Listed here are 11 single layers that contain oxygen with their mean nearest-neighbour distance and energy above the bulk, calculated at the MACE-MPA-0+D3(BJ) level using MACE 0.3.16.

| crystal | mean nearest-neighbour distance (Å) | energy above the bulk (J/m²) |
|---|---|---|
| SbPO4 | 1.6263 | 0.576 |
| Cu2Bi2SeSO2 | 2.3357 | 2.160 |
| Bi4BrCl3O4 | 2.5890 | 0.378 |
| Li2TeO3 | 1.8917 | 0.376 |
| Bi2BrClO2 | 2.6033 | 0.352 |
| Hg6Si2O7 | 1.8543 | 1.330 |
| ScAlO3 | 1.8623 | 1.050 |
| Bi2S2O | 2.4997 | 0.833 |
| BiClO | 2.5758 | 0.410 |
| CdBiClO2 | 2.2400 | 0.896 |
| CrTeO6 | 1.7412 | 0.192 |

The mean nearest-neighbour distance does not follow the energy above the bulk in any evident way here.